### Comparing mean nearest-neighbour distance and surface energy across films with (010) faces that contain oxygen

For 13 films with (010) faces that contain oxygen, we compute the mean nearest-neighbour distance and surface energy with SevenNet-l3i5, using SevenNet, and collect the results in the table below.

| crystal | crystal structure | film | mean nearest-neighbour distance (Å) | surface energy (J/m²) |
|---|---|---|---|---|
| Ga2O3(010) | Pbcn | 10.0 Å | 1.93 | 1.349 |
| MgZn3O4(010) | Cm | 4.9 Å | 1.92 | 1.028 |
| YNbO4(010) | C2/c | 16.4 Å | 1.96 | 0.980 |
| NbAlO4(010) | P2_12_12 | 9.9 Å | 1.88 | 0.970 |
| GeSnO4(010) | Cmmm | 13.3 Å | 1.96 | 0.929 |
| Li3Zn2SbO6(010) | C2/m | 13.7 Å | 2.04 | 0.889 |
| ZrHfO4(010) | P2_1/m | 7.2 Å | 2.03 | 0.887 |
| La2S2O(010) | Pnma | 8.1 Å | 2.50 | 0.827 |
| TiO2(010) | Pbca | 13.8 Å | 1.87 | 0.805 |
| Mg2ZnO3(010) | Immm | 4.3 Å | 2.13 | 0.770 |
| Ta2O5(010) | Cmmm | 12.9 Å | 1.94 | 0.658 |
| Na2ZnGeO4(010) | C2/m | 6.1 Å | 1.97 | 0.551 |
| TaNbO5(010) | P2_1/m | 3.8 Å | 1.86 | 0.544 |

The highest surface energy we find is that of Ga2O3(010), 1.349 J/m², and the lowest surface energy is that of TaNbO5(010), 0.544 J/m². We find no clear connection between the mean nearest-neighbour distance and the surface energy of these crystals. With a mean nearest-neighbour distance of 1.92 Å for MgZn3O4(010) and 1.94 Å for Ta2O5(010), the two crystals are almost equal in this respect, yet the surface energy is 1.028 J/m² for MgZn3O4(010) and 0.658 J/m² for Ta2O5(010).